# Calculated maximum atomic spin moment and gap between filled and empty levels of point defects in crystals that contain yttrium

Using the unnamed code, the maximum atomic spin moment and gap between filled and empty levels of 12 point defects in crystals that contain yttrium were calculated with PBEsol. The results are tabulated below.

| crystal | crystal structure | defect | max. spin moment of an atom (μB) | gap between filled and empty levels (eV) |
|---|---|---|---|---|
| LuYTa2O8 | C2 | middle pair of N dopants, cell of 24 atoms | 1.08 | 0.31 |
| Y2SiGeO7 | Cm | Si vacancy, cell of 54 atoms | 1.07 | 0.26 |
| YAlO3 | R32 | 16.7% N | 0.53 | 0.26 |
| YCd2BiBr2O4 | Pm | 25% S | 0.37 | 0.13 |
| LaLuY2O6 | Pm | Sr-doped, cell of 30 atoms | 0.37 | 0.18 |
| YN | P6_3/mmc | Si-doped, cell of 48 atoms | 0.27 | 0.11 |
| YScSiO5 | C2 | F-doped, cell of 32 atoms | 0.20 | 0.03 |
| YGaO3 | Pnma | Cd-doped, cell of 40 atoms | 0.17 | 0.00 |
| YSc3AlN5 | Cm | Sc vacancy (site 3 of 3), cell of 49 atoms | 0.16 | 0.00 |
| YScAlInO6 | R3 | Zn-doped, cell of 40 atoms | 0.13 | 0.00 |
| LaYAl2O6 | R32 | Cd-doped, cell of 40 atoms | 0.12 | 0.00 |
| Y2O3 | P-3m1 | Cd-doped, cell of 45 atoms | 0.10 | 0.00 |

Where the maximum atomic spin moment is larger, the gap between filled and empty levels is usually larger too. The maximum atomic spin moment ranges from 0.10 μB for Cd-doped Y2O3 to 1.08 μB for LuYTa2O8 (middle pair of N dopants).